The values in the table are computed ones: the densities of states near the Fermi level of 7 crystals that contain cobalt, from LAK runs in VASP. The crystal structures were relaxed beforehand with PBEsol, a different method from the one used for these values. The mean atomic mass is included for reference and is simply worked out from the formula of each crystal.

| crystal | structure | mean atomic mass (u) | DOS within 0.2 eV of the Fermi level (states/eV per atom) |
|---|---|---|---|
| Co2NiRu | P4/mmm | 69.4 | 0.765 |
| Ti2CoNiPd2Si2 | Pm | 60.3 | 0.603 |
| Al2CoNi | P4/mmm | 42.9 | 0.520 |
| FeCoNiPt | Pmmm | 92.1 | 0.416 |
| La2Co2I | P-6m2 | 104.5 | 0.665 |
| Al2Co | Cmcm | 37.6 | 0.402 |
| CoIrRu2 | P-6m2 | 113.3 | 0.811 |

Most crystals with a higher mean atomic mass also show a higher density of states near the Fermi level, but this holds as a tendency rather than a rule. The tendency does not hold for FeCoNiPt and Ti2CoNiPd2Si2. The mean atomic mass of FeCoNiPt is higher, 92.1 u compared with 60.3 u, but its density of states near the Fermi level, 0.416 states/eV per atom, is lower than that of Ti2CoNiPd2Si2, 0.603 states/eV per atom. Among these crystals, Al2Co has the lowest density of states near the Fermi level, 0.402 states/eV per atom, while CoIrRu2 has the highest density of states near the Fermi level, 0.811 states/eV per atom.